The table lists outward shift of the neighbours, defect formation energy and maximum shift of a host atom for 7 aluminium vacancies. All values were calculated with PET-OMat-S+D3(BJ) in UPET 0.3.1.

| crystal | crystal structure | defect | mean outward shift of neighbours (Å) | defect formation energy (eV) | max. shift of a host atom (Å) |
|---|---|---|---|---|---|
| AlSb | Cmc2_1 | Al vacancy, −1% biaxial strain in the (10-10) plane, cell of 31 atoms | −0.368 | 2.3 | 0.4 |
| AlGa5As6 | P3m1 | Al vacancy, cell of 47 atoms | −0.213 | 3.3 | 0.4 |
| Al3GaO6 | R3 | Al vacancy (site 3 of 3), cell of 69 atoms | 0.146 | 12.0 | 0.2 |
| GaAlN2 | Pmc2_1 | Al vacancy, cell of 31 atoms | 0.178 | 9.8 | 0.2 |
| Al2GaInO6 | R3 | Al vacancy (site 1 of 2), cell of 39 atoms | 0.204 | 12.2 | 0.2 |
| AlIn3O6 | R3 | Al vacancy, cell of 39 atoms | 0.228 | 12.4 | 0.3 |
| Al2O3 | R3m | Al vacancy (6-fold site), cell of 34 atoms | 0.234 | 11.5 | 0.3 |

The Al vacancy in Al2O3 and the Al vacancy in AlSb mark the two ends of the range in outward shift of the neighbours, with 0.234 Å and −0.368 Å. Crystals with a higher defect formation energy mostly have a larger outward shift of the neighbours as well. The trend does not hold for the Al vacancy in Al2GaInO6 and the Al vacancy in Al2O3. Although the defect formation energy of the Al vacancy in Al2GaInO6 is higher (12.2 eV versus 11.5 eV), its outward shift of the neighbours is smaller (0.204 Å versus 0.234 Å). Split by whether they contain oxygen, the crystals differ in mean outward shift of the neighbours: 0.203 Å for those 4, −0.134 Å for the others.